Bulk modulus, maximum zone-centre phonon frequency without LO shift, density and minimum optical phonon frequency of crystals of space group Imm2

Calculations with PBEsol in VASP gave bulk modulus, maximum zone-centre phonon frequency without LO shift, density and minimum optical phonon frequency for 8 crystals of space group Imm2, as tabulated below.

```
crystal     bulk modulus (GPa)  max. phonon at Γ, no LO shift (cm⁻¹)  density (g/cm³)  min. optical phonon at Γ (cm⁻¹)
BaSc2TiO6               136.95                                723.00             4.90                            125.1
Al2InAs3                 66.58                                350.83             4.44                             64.9
In2BSbAs2                64.01                                589.97             5.84                             50.4
Ga2In3AsP4               70.08                                343.20             4.78                             50.0
AlIn4Sb5                 43.35                                296.72             5.43                             34.8
ZnCd2Te3                 44.28                                177.54             5.82                             33.6
Cd4HgTe5                 40.79                                154.07             6.24                             21.8
MgHg2Te2S                44.29                                322.84             6.47                             13.9
```

Values of density range from 4.44 g/cm³ for Al2InAs3 to 6.47 g/cm³ for MgHg2Te2S. Crystals with a higher minimum optical phonon frequency mostly have a lower density.

The tendency does not hold for In2BSbAs2 and AlIn4Sb5. With minimum optical phonon frequency values of 50.4 cm⁻¹ and 34.8 cm⁻¹, the density of In2BSbAs2 is higher: 5.84 g/cm³ against 5.43 g/cm³. The 3 crystals that contain tellurium have a mean density of 6.18 g/cm³. The others average 5.08 g/cm³. The calculations do not establish that all listed crystals can be made. Some exist only on paper.